Listed below are 11 crystals that contain manganese together with their density of states near the Fermi level and net spin moment per atom. Each value is the result of a PBEsol calculation performed in SIESTA 5.4.2. The geometries were taken from an earlier relaxation carried out with PBE.

| crystal | DOS within 0.2 eV of the Fermi level (states/eV per atom) | net moment per atom (μB) |
|---|---|---|
| LaMn2Si2 (I4/mmm) | 0.6 | 0.73 |
| MnNiP (P-62m) | 0.7 | 0.79 |
| Mn2CdFe4Sn (R-3m) | 1.2 | 1.84 |
| MnFeCoNi (P4mm) | 0.8 | 2.18 |
| Mn2CdFe4Ge (R-3m) | 1.4 | 1.48 |
| Mn6GaBi (P-6m2) | 1.0 | 1.36 |
| MnFe3Co2 (P4/mmm) | 0.8 | 2.05 |
| MnCu5 (P2/m) | 0.5 | 0.62 |
| Mn3Pt3SbP2 (P-6) | 0.4 | 1.24 |
| BaMnPbBi (Imm2) | 0.6 | 0.01 |
| Mn3Ni3SbP2 (P-6) | 0.8 | 0.83 |

A larger net spin moment per atom mostly goes together with a higher density of states near the Fermi level in this table. Not every pair follows the trend, however. MnFeCoNi has a larger net spin moment per atom than Mn2CdFe4Ge, with 2.18 μB compared with 1.48 μB, but its density of states near the Fermi level of 0.8 states/eV per atom is lower than the 1.4 states/eV per atom of Mn2CdFe4Ge. No crystal in the table exceeds the net spin moment per atom of MnFeCoNi, which is 2.18 μB, and none falls below that of BaMnPbBi, which is 0.01 μB. For the 4 crystals that contain iron, the net spin moment per atom averages 1.89 μB. The corresponding figure for the other crystals is 0.80 μB.